# Volume per atom and density of crystals of space group P3m1 that contain selenium

Here are 9 crystals of space group P3m1 that contain selenium. We calculated their volume per atom and density with PET-OMat-S, using UPET. The mean atomic mass isn't a calculated result. It follows straight from the formula.

| crystal | mean atomic mass (u) | volume per atom (Å³) | density (g/cm³) |
|---|---|---|---|
| Cu2SeS | 60 | 18.575 | 5.32 |
| MgZn3SeS3 | 49 | 21.797 | 3.77 |
| Zn2SeS | 60 | 21.901 | 4.58 |
| MgZn3Se2S2 | 55 | 22.649 | 4.06 |
| Mg3HgSeS3 | 56 | 24.968 | 3.73 |
| Cd8SeS7 | 75 | 26.595 | 4.69 |
| MnFePb4Te2Se4 | 126 | 27.533 | 7.59 |
| Hg3Se2S | 132 | 29.546 | 7.42 |
| MgCd2Hg3Se6 | 110 | 29.835 | 6.14 |

Put the mean atomic mass next to the density. Mostly, when one goes up, so does the other. Here's an exception. The mean atomic mass of Mg3HgSeS3, 56 u, is higher than the 49 u of MgZn3SeS3. Even so, the density of Mg3HgSeS3 is lower: 3.73 g/cm³, where MgZn3SeS3 has 3.77 g/cm³. The density runs from 3.73 g/cm³ for Mg3HgSeS3 up to 7.59 g/cm³ for MnFePb4Te2Se4.